### Fermi velocity and volume per atom for crystals that contain platinum

The table below lists the Fermi velocity and volume per atom of 14 crystals that contain platinum, calculated with vdW-DF-C09 in SIESTA.

| crystal | structure | mean Fermi velocity (×10⁵ m/s) | volume per atom (Å³) |
|---|---|---|---|
| InCuPt2 | P4/mmm | 6.08 | 15.38 |
| PtTe2 | CdI2 type | 5.83 | 25.01 |
| PtIr | R-3m | 4.85 | 14.64 |
| PtRu | P4/mmm | 4.77 | 14.24 |
| SrHfPt2 | Amm2 | 4.56 | 20.97 |
| CaHfPt2 | Amm2 | 4.55 | 19.38 |
| LaHfPt2 | Amm2 | 4.35 | 21.04 |
| FePt | R-3m | 4.29 | 13.68 |
| InPt3 | Cu3Au type | 3.91 | 16.10 |
| ZnNiPt2 | P4/mmm | 3.32 | 13.44 |
| NiPt | R-3m | 3.18 | 13.12 |
| FeCoNiPt | Pmm2 | 2.77 | 11.98 |
| Ni2Pt | Immm | 2.65 | 12.18 |
| CoPt | CsCl type | 2.25 | 13.26 |

- The Fermi velocity ranges from 2.25 ×10⁵ m/s for CoPt to 6.08 ×10⁵ m/s for InCuPt2.
- Crystals with a higher Fermi velocity mostly have a larger volume per atom as well.
- For InCuPt2 and LaHfPt2, the tendency is reversed. Although InCuPt2 has the higher Fermi velocity (6.08 ×10⁵ m/s against 4.35 ×10⁵ m/s), its volume per atom of 15.38 Å³ is smaller than that of LaHfPt2, 21.04 Å³.
- LaHfPt2 and FePt have nearly the same Fermi velocity (4.35 ×10⁵ m/s and 4.29 ×10⁵ m/s) but clearly different values of volume per atom (21.04 Å³ and 13.68 Å³).